Distance to the site's neighbours and change in volume per atom of point defects in crystals that contain hafnium

This table summarizes calculated values of distance to the site's neighbours and change in volume per atom for 10 point defects in crystals that contain hafnium. Each value comes from PET-MAD-S 1.6, as implemented in UPET.

```
crystal,crystal structure,defect,mean distance to neighbours (Å),change in volume (%)
Hf5Al2C3,R-3m,20% Ta,2.269,-2.08
Hf5Te4,I4/m,"S-doped, cell of 27 atoms",2.704,-1.61
Hf2Ta3C5,R-3m,6.67% N,2.313,-0.22
ZrHf6C7,R-3m,5.56% Sc,2.353,0.09
HfTaN2,Amm2,8.33% Zr,2.254,0.19
Zr3Hf3Pd2Si8,Pm,6.25% Al,2.777,0.24
HfSnO4,Cmmm,"6.25% F, +3% biaxial strain in the (001) plane",2.238,0.89
HfNbO4,P-4m2,"Y-doped, cell of 24 atoms",2.258,2.06
Zr2HfTi3N6,Cm,4.17% S,2.417,2.23
HfSi2,Cmcm,25% Ge,2.711,2.33
```

The change in volume per atom ranges from −2.08 % for Hf5Al2C3 with 20% Ta to 2.33 % for HfSi2 with 25% Ge. There is no evident connection here between the distance to the site's neighbours and the change in volume per atom.